Band gaps across crystals that contain chlorine

We ran PBE in Elk on 9 crystals that contain chlorine. What came out is the band gaps you see in the table. Before these runs, the structures had already been relaxed, using r2SCAN. The mean atomic mass is here for reference. It's fixed by the formula, not computed.

| crystal | mean atomic mass (u) | band gap (eV) |
|---|---|---|
| In2ICl (P4/mmm) | 98.0 | 0.9 |
| Tl2ICl (P4/mmm) | 142.8 | 1.8 |
| CsPbCl3 (cubic perovskite) | 89.3 | 2.1 |
| CaBrCl (P2/m) | 51.8 | 4.8 |
| K2MgCl4 (I4/mmm) | 34.9 | 5.0 |
| Cs2ClF (R-3m) | 80.1 | 5.0 |
| KCl (rock salt) | 37.3 | 5.2 |
| CaCl2 (Pnnm) | 37.0 | 5.5 |
| LiCl (rock salt) | 21.2 | 6.4 |

Put the mean atomic mass next to the band gap. Mostly, when one goes up, the other goes down. Here's an exception. The mean atomic mass of KCl, 37.3 u, is higher than the 34.9 u of K2MgCl4. Even so, the band gap of KCl is larger: 5.2 eV, where K2MgCl4 has 5.0 eV. The band gap runs from 0.9 eV for In2ICl up to 6.4 eV for LiCl.